## Gap between filled and empty levels and outward shift of the neighbours of point defects in crystals that contain sulfur from calculation

Calculations with PBE+D3(BJ) in GPAW supply the gap between filled and empty levels and outward shift of the neighbours of 8 point defects in crystals that contain sulfur, and the table collects the results.

```json
[
  {"crystal": "Al8Se5S3", "crystal structure": "P3m1", "defect": "Se vacancy (site 5 of 5), cell of 47 atoms", "gap between filled and empty levels (eV)": 1.027, "mean outward shift of neighbours (Å)": -0.38},
  {"crystal": "Ga7InSe7S", "crystal structure": "P3m1", "defect": "Se vacancy (site 4 of 7), cell of 47 atoms", "gap between filled and empty levels (eV)": 0.377, "mean outward shift of neighbours (Å)": -0.37},
  {"crystal": "W4Se3S5", "crystal structure": "Cm", "defect": "Se vacancy (site 2 of 3), cell of 23 atoms", "gap between filled and empty levels (eV)": 0.479, "mean outward shift of neighbours (Å)": -0.07},
  {"crystal": "WMo3Se2S6", "crystal structure": "Cm", "defect": "S vacancy (site 5 of 6), cell of 23 atoms", "gap between filled and empty levels (eV)": 0.075, "mean outward shift of neighbours (Å)": -0.03},
  {"crystal": "MoS2", "crystal structure": "P6_3/mmc", "defect": "S vacancy, +2.4% biaxial strain in the (0001) plane, cell of 23 atoms", "gap between filled and empty levels (eV)": 0.016, "mean outward shift of neighbours (Å)": -0.02},
  {"crystal": "Mo4Te2Se3S3", "crystal structure": "P3m1", "defect": "Te-on-Se antisite (site 1 of 3), cell of 36 atoms", "gap between filled and empty levels (eV)": 0.269, "mean outward shift of neighbours (Å)": 0.06},
  {"crystal": "MoSeS", "crystal structure": "P-6m2", "defect": "Se-on-Mo antisite (next to 6 S), cell of 24 atoms", "gap between filled and empty levels (eV)": 0.056, "mean outward shift of neighbours (Å)": 0.08},
  {"crystal": "WTeS", "crystal structure": "P-6m2", "defect": "Te-on-W antisite (next to 6 S), cell of 24 atoms", "gap between filled and empty levels (eV)": 0.000, "mean outward shift of neighbours (Å)": 0.13}
]
```

The table suggests that the outward shift of the neighbours runs against the gap between filled and empty levels, so that a larger gap between filled and empty levels generally goes along with a smaller outward shift of the neighbours. The Se vacancy in W4Se3S5 and the Se vacancy in Ga7InSe7S run against this tendency. The Se vacancy in W4Se3S5 has the larger gap between filled and empty levels (0.479 eV against 0.377 eV), while its outward shift of the neighbours of -0.07 Å is larger than the -0.37 Å of the Se vacancy in Ga7InSe7S.

The 4 crystals that contain molybdenum have a mean outward shift of the neighbours of 0.02 Å, compared with -0.17 Å for the remaining ones. Of all the crystals in the table, the Te-on-W antisite in WTeS has the largest outward shift of the neighbours, at 0.13 Å, whereas the Se vacancy in Al8Se5S3 has the smallest outward shift of the neighbours, at -0.38 Å.